**Calculated gap between filled and empty levels, change in volume per atom and distance to the site's neighbours of vanadium-doped crystals**

Here 11 vanadium-doped crystals are set side by side by their gap between filled and empty levels, change in volume per atom and distance to the site's neighbours. Every value was computed with PBEsol using the unnamed plane-wave code.

\begin{tabular}{lrrrrr}
\hline
crystal & crystal structure & defect & gap between filled and empty levels (eV) & change in volume (\%) & mean distance to neighbours (Å) \\
\hline
SrSO3 & P2\_1/m & V-doped, cell of 30 atoms & 1.00 & 1.68 & 1.7053 \\
WPb2O5 & C2/m & V-doped, cell of 32 atoms & 0.00 & -4.40 & 1.7218 \\
SiSn6O8 & F-43m & V-doped, cell of 60 atoms & 0.00 & 1.50 & 1.7348 \\
ZnGeN2 & Pna2\_1 & V-doped, cell of 32 atoms & 0.00 & 0.24 & 1.8721 \\
BaSr2Ti3O9 & P-3m1 & V-doped, cell of 30 atoms & 0.00 & -0.99 & 1.9130 \\
LiTaO3 & R3c & V-doped, cell of 70 atoms & 2.81 & -0.69 & 1.9148 \\
Si2Ge3SnN8 & Pm & V-doped, cell of 42 atoms & 0.12 & 1.75 & 1.9240 \\
Ta3N5 & Cmcm & V-doped, cell of 48 atoms & 0.99 & -0.79 & 2.0451 \\
ZrO2 & P2\_1/c & V-doped, cell of 24 atoms & 0.34 & -1.39 & 2.1137 \\
CdGeP2 & I-42d & V-doped, cell of 32 atoms & 0.00 & -0.31 & 2.2819 \\
PbTe & rock salt & V-doped, cell of 32 atoms & 0.01 & -1.86 & 2.8877 \\
\hline
\end{tabular}

The change in volume per atom and the gap between filled and empty levels show no clear connection in this table.